# Results for scandium-doped crystals: distance to the site's neighbours, substitution energy and change in volume per atom

The table below gives the distance to the site's neighbours, substitution energy and change in volume per atom of 9 scandium-doped crystals, all calculated with MACE-MPA-0 in MACE 0.3.16.

| crystal | crystal structure | defect | mean distance to neighbours (Å) | substitution energy (eV) | change in volume (%) |
|---|---|---|---|---|---|
| Ti3In3Ir2 | P-62m | Sc-doped, cell of 24 atoms | 2.9578 | -0.4 | 1.05 |
| TiTaSi2Ge2 | C2 | Sc-doped, cell of 36 atoms | 2.9266 | -0.2 | 0.61 |
| TiSi | Cmmm | Sc-doped, cell of 32 atoms | 2.8158 | 0.2 | 0.94 |
| Ti | hcp | Sc-doped, cell of 36 atoms | 2.9389 | 0.2 | 0.57 |
| LaCeTa2S2 | P4mm | Sc-doped, cell of 24 atoms | 2.7174 | 0.3 | -2.37 |
| TiAl | WC type | Sc-doped, cell of 36 atoms | 2.9267 | 0.3 | 1.14 |
| CaMgF4 | P4/mmm | Sc-doped, cell of 24 atoms | 2.1957 | 0.7 | -1.19 |
| HfC | rock salt | Sc-doped, cell of 32 atoms | 2.3510 | 1.1 | 0.30 |
| Zr3HfO8 | Amm2 | Sc-doped, cell of 24 atoms | 2.1174 | 1.6 | 2.71 |

Sc-doped Zr3HfO8 has the highest substitution energy in the table, at 1.6 eV, and Sc-doped Ti3In3Ir2 the lowest, at -0.4 eV. Broadly, the higher the substitution energy, the smaller the distance to the site's neighbours, though the rule is not strict.

Take Sc-doped TiAl and Sc-doped TiSi, which do not fit: the substitution energy of Sc-doped TiAl is higher (0.3 eV, against 0.2 eV for Sc-doped TiSi), whilst its distance to the site's neighbours is larger (2.9267 Å, against 2.8158 Å). The 5 crystals that contain titanium have a mean substitution energy of 0.0 eV, compared with 0.9 eV for the rest. These are neutral defects, and the energies are for atoms swapped with the pure elements.